Formation energies in crystals of two elements

The values in the following table are the formation energies of 8 crystals of two elements. I obtained them from PBE+D4 calculations carried out in the unnamed code. Mean atomic masses are taken from the formula of each crystal. They are not calculated results.

```
crystal,structure,mean atomic mass (u),formation energy (eV/atom)
LiH,CsCl type,3.97,-0.25
SiC,rock salt,20.05,0.39
NaCl,zinc blende,29.22,-1.89
TiSi2,Cmcm,34.68,-0.67
ZrSi,Cmcm,59.65,-1.00
CsH,rock salt,66.96,-0.29
GaAs,rock salt,72.32,-0.05
TaC,rock salt,96.48,-0.65
```

Sorting the crystals by formation energy brings no clear order into their mean atomic mass. No crystal here exceeds the formation energy of SiC, which is 0.39 eV/atom, and none falls below that of NaCl, which is -1.89 eV/atom.